This entry collects maximum shift of a host atom and outward shift of the neighbours of 16 point defects in crystals that contain manganese, each obtained with PET-OMat-S in UPET 0.3.1.

```
crystal	crystal structure	defect	max. shift of a host atom (Å)	mean outward shift of neighbours (Å)
Ti2MnSnO6	R3	Mn-on-Sn antisite, cell of 40 atoms	0.26	-0.13
MnCo2Ge	Heusler	Co vacancy, cell of 31 atoms	0.10	-0.08
LaMnSi	P4/nmm	Si vacancy, cell of 23 atoms	0.08	-0.07
MnHg	CsCl type	Hg vacancy, cell of 31 atoms	0.09	-0.05
LiMnAs	P4/nmm	Mn-on-As antisite, cell of 24 atoms	0.06	-0.05
MnZnSe2	R3m	Zn vacancy, cell of 27 atoms	0.10	-0.04
LiMnPd2	Heusler	Li vacancy, cell of 31 atoms	0.03	-0.03
MnCoNi6	P4/mmm	Ni-on-Mn antisite, cell of 32 atoms	0.02	-0.02
MnFe3	P4/mmm	Fe-on-Mn antisite, cell of 32 atoms	0.01	0.00
Li2Mn3CdO8	R-3m	Li vacancy, cell of 27 atoms	1.45	0.01
Mn4Se7S	R3	Mn vacancy (next to 6 Se), cell of 23 atoms	0.06	0.05
MnPtSb	half-Heusler	Mn vacancy, cell of 23 atoms	0.07	0.07
MnSe2	Pa-3	Mn vacancy, cell of 23 atoms	0.08	0.08
Li2MnNiO4	I-4m2	Ni-on-Mn antisite, cell of 32 atoms	0.16	0.08
MnHgO3	cubic perovskite	Hg-on-Mn antisite, cell of 40 atoms	0.12	0.12
Ba2MnO3	C2/c	Ba vacancy (site 1 of 2), cell of 23 atoms	0.60	0.26
```

Among these crystals, the largest maximum shift of a host atom belongs to the Li vacancy in Li2Mn3CdO8 and the smallest maximum shift of a host atom to the Fe-on-Mn antisite in MnFe3. Sorting by maximum shift of a host atom does not bring the outward shifts of the neighbours into any clear order. The mean maximum shift of a host atom is 0.52 Å for the 5 crystals that contain oxygen and 0.06 Å for all others.